Calculations with PBEsol in VASP 6.6.1 give the mean nearest-neighbour distance and formation energy of 10 crystals of space group P6_3/mmc, collected in the table. The mean atomic mass requires no calculation, as the formula determines it.

```json
[
  {"crystal": "MoSiN2", "mean nearest-neighbour distance (Å)": 2.0397, "mean atomic mass (u)": 38.0, "formation energy (eV/atom)": -0.243},
  {"crystal": "Cr2AlSi", "mean nearest-neighbour distance (Å)": 2.5236, "mean atomic mass (u)": 39.8, "formation energy (eV/atom)": -0.014},
  {"crystal": "In2Bi", "mean nearest-neighbour distance (Å)": 3.1806, "mean atomic mass (u)": 146.2, "formation energy (eV/atom)": -0.003},
  {"crystal": "AsTe", "mean nearest-neighbour distance (Å)": 2.8451, "mean atomic mass (u)": 101.3, "formation energy (eV/atom)": 0.290},
  {"crystal": "ScTe", "mean nearest-neighbour distance (Å)": 2.8771, "mean atomic mass (u)": 86.3, "formation energy (eV/atom)": -1.214},
  {"crystal": "TiCuSb", "mean nearest-neighbour distance (Å)": 2.6658, "mean atomic mass (u)": 77.7, "formation energy (eV/atom)": -0.217},
  {"crystal": "LaAuO2", "mean nearest-neighbour distance (Å)": 2.0974, "mean atomic mass (u)": 92.0, "formation energy (eV/atom)": -2.232},
  {"crystal": "HfFe2", "mean nearest-neighbour distance (Å)": 2.5600, "mean atomic mass (u)": 96.7, "formation energy (eV/atom)": -0.363},
  {"crystal": "Ba3AgN", "mean nearest-neighbour distance (Å)": 2.8661, "mean atomic mass (u)": 106.8, "formation energy (eV/atom)": -0.383},
  {"crystal": "MnBe2", "mean nearest-neighbour distance (Å)": 2.1438, "mean atomic mass (u)": 24.3, "formation energy (eV/atom)": -0.264}
]
```

In most cases, the mean atomic mass is higher where the mean nearest-neighbour distance is larger. Cr2AlSi departs from this trend: its mean nearest-neighbour distance of 2.5236 Å exceeds the 2.0974 Å of LaAuO2, yet its mean atomic mass of 39.8 u is lower than the 92.0 u of LaAuO2. With 3.1806 Å, In2Bi shows the largest mean nearest-neighbour distance. MoSiN2 shows the smallest, with 2.0397 Å.